### Computed density, volume per atom and net spin moment per atom for a set of crystals that contain sulfur

Here you find 11 crystals that contain sulfur with their density, volume per atom and net spin moment per atom, each calculated with PBE+D3(BJ) in GPAW.

```
crystal,density (g/cm³),volume per atom (Å³),net moment per atom (μB)
VSn2Te3SeS2 (P3m1),6.048,24.841,0.14
VGaSe2S2 (P-4m2),4.017,23.614,0.16
ReSnTe2S2 (P-6m2),7.627,22.651,0.06
VSn3S8 (P-3m1),4.399,20.871,0.09
VSn2S6 (P-3m1),4.317,20.547,0.11
VW3Te4S4 (P3m1),8.492,20.223,0.06
VMoSe3S (P3m1),6.120,18.805,0.15
PtReSeS3 (P3m1),8.507,18.103,0.03
TaReW2S8 (P-6m2),7.763,17.669,0.05
TiReW2S8 (P3m1),6.796,17.476,0.03
VW3S8 (P-6m2),6.920,17.177,0.07
```

The density is highest for PtReSeS3, at 8.507 g/cm³, and lowest for VGaSe2S2, at 4.017 g/cm³. In general, a larger net spin moment per atom goes with a lower density in this table. VW3Te4S4 and TiReW2S8 go against the tendency. The net spin moment per atom of VW3Te4S4 is larger (0.06 μB, compared with 0.03 μB), and still its density is higher: 8.492 g/cm³ compared with 6.796 g/cm³. Averaged over the 4 crystals that contain rhenium, the density comes to 7.673 g/cm³. The other crystals give a mean of 5.759 g/cm³.